Using HSE06@PBE in GPAW, the band gaps were calculated for 8 crystals of space group P2_1, and the results are tabulated below. The geometries used were relaxed with PBE in advance. The mean atomic mass is fixed by the formula and does not depend on the calculations.

| crystal | mean atomic mass (u) | band gap (eV) |
|---|---|---|
| ZnTl2I4 | 140.2 | 3.70 |
| HfSi2SnO8 | 40.1 | 5.10 |
| YInPb2Te5 | 139.6 | 1.71 |
| ZnTl2Cl4 | 88.0 | 4.90 |
| ZnTl2Br4 | 113.4 | 4.34 |
| AlPO4 | 20.3 | 7.25 |
| Mg2SiGeN4 | 25.7 | 4.66 |
| MgI2O6 | 41.6 | 4.81 |

As a tendency, a higher mean atomic mass goes with a smaller band gap. For ZnTl2Cl4 and Mg2SiGeN4 the order is different: ZnTl2Cl4 has the higher mean atomic mass (88.0 u versus 25.7 u), while its band gap (4.90 eV) is larger than that of Mg2SiGeN4 (4.66 eV). Down one group of the periodic table, the band gap decreases step by step: ZnTl2Cl4 4.90 eV, ZnTl2Br4 4.34 eV, ZnTl2I4 3.70 eV.